The table lists formation energy, volume per atom and bulk modulus for 16 crystals that contain hafnium, calculated with optB88-vdW in CP2K.

```
crystal           formation energy (eV/atom)  volume per atom (Å³)  bulk modulus (GPa)
Hf2SnS6 (C2/m)                        -1.378                 22.93                  38
Hf3Te5Se (R3)                         -1.062                 30.93                  29
HfPtSe2S2 (Pm)                        -1.007                 22.12                  40
HfWCN (P4/mmm)                        -0.776                 11.12                 300
HfSiGe (Fdd2)                         -0.355                 17.43                 116
ZrHfCN (P3m1)                         -1.468                 12.30                 242
HfN (rock salt)                       -2.099                 11.59                 276
HfRu (CsCl type)                      -0.861                 16.94                 200
HfSe2 (P6_3/mmc)                      -1.242                 25.78                  37
HfSe2 (Pa-3)                          -1.120                 24.11                  89
Hf3SeS5 (R3)                          -1.803                 22.50                  41
HfVN2 (P-6m2)                         -1.486                 10.19                 273
HfSn3SeS7 (Pm)                        -0.758                 23.87                  34
HfTaC2 (P4/mmm)                       -1.006                 11.75                 283
HfPtS4 (P2/m)                         -1.106                 20.78                  40
Hf2CN4 (P-3m1)                        -1.425                 12.27                 175
```

The highest bulk modulus in the table belongs to HfWCN, at 300 GPa. At the other end is Hf3Te5Se, with 29 GPa. In most pairs, the crystal with the larger volume per atom has the lower bulk modulus. An exception appears with HfSe2 (Pa-3) (volume per atom 24.11 Å³, bulk modulus 89 GPa) and HfPtSe2S2 (volume per atom 22.12 Å³, bulk modulus 40 GPa): the crystal with the larger volume per atom, HfSe2 (Pa-3), has the higher bulk modulus. For the 5 crystals that contain nitrogen, the mean bulk modulus is 253 GPa. For all other crystals it is 86 GPa.